Using PBE as implemented in PySCF, we obtain the electron affinity, band gap and ionisation energy of 9 films with (100) faces, shown in the table. We use crystal structures that were previously relaxed with PBEsol.

```
crystal        crystal structure    film  electron affinity (eV)  band gap (eV)  ionisation energy (eV)
Bi2Se3(100)                 Pnma  11.7 Å                   4.369           0.97                   5.343
In2PN(100)                Pmn2_1   7.6 Å                   4.380           0.88                   5.259
In3As2P(100)                Imm2   4.3 Å                   3.456           1.65                   5.104
In3SbP2(100)                Imm2   8.6 Å                   3.858           1.16                   5.022
Al4BSb5(100)                Imm2   8.4 Å                   4.294           0.51                   4.803
Pb3TeSeS(100)               I4mm   8.7 Å                   3.847           0.73                   4.574
KLiZnS2(100)               I-4m2   5.9 Å                   3.148           1.38                   4.527
BaTe3(100)               P-42_1m   4.0 Å                   2.929           0.55                   3.475
Ba2CdAs2(100)             Cmc2_1   9.1 Å                   2.841           0.55                   3.389
```

With 4.380 eV, In2PN(100) tops the table in electron affinity, and Ba2CdAs2(100) comes last with 2.841 eV. The ionisation energy and the electron affinity follow a common tendency, with a higher ionisation energy generally going with a larger electron affinity. In3As2P(100) departs from this trend: its ionisation energy is higher than that of Al4BSb5(100) (5.104 eV against 4.803 eV), yet its electron affinity is smaller (3.456 eV against 4.294 eV).